## Electron affinity and ionisation energy of selected films with (110) faces that contain antimony

We report the electron affinity and ionisation energy of 12 films with (110) faces that contain antimony. All values were obtained from HSE06 calculations performed with VASP. All calculations were performed on structures previously relaxed at the PBE level.

| crystal | crystal structure | film | electron affinity (eV) | ionisation energy (eV) |
|---|---|---|---|---|
| InSb(110) | zinc blende | 4.7 Å | 3.53 | 5.21 |
| Al2SbP(110) | – | 8 Å, Sb at the surface | 4.04 | 4.80 |
| BSb(110) | – | 8 Å, Sb at the surface | 4.27 | 5.24 |
| Sr3Ca6BiSb2P3(110) | – | 9 Å, Sb at the surface | 2.99 | 3.81 |
| Ga2BiSb(110) | I-42d | 4.5 Å | 3.62 | 4.95 |
| In2SbN(110) | – | 9 Å, N at the surface | 4.99 | 5.14 |
| GaSb(110) | zinc blende | 4.4 Å | 3.65 | 5.26 |
| AlSb(110) | zinc blende | 17.6 Å | 3.96 | 5.26 |
| B2SbP(110) | – | 8 Å, P at the surface | 4.47 | 5.23 |
| In2SbAs(110) | – | 9 Å, As at the surface | 4.00 | 5.10 |
| ZnSnSb2(110) | I-42d | 9.0 Å | 4.29 | 4.88 |
| In2SbP(110) | – | 9 Å, P at the surface | 4.26 | 5.23 |

The electron affinity ranges from 2.99 eV for Sr3Ca6BiSb2P3(110) to 4.99 eV for In2SbN(110). For the crystals listed, the ionisation energy shows no evident dependence on the electron affinity.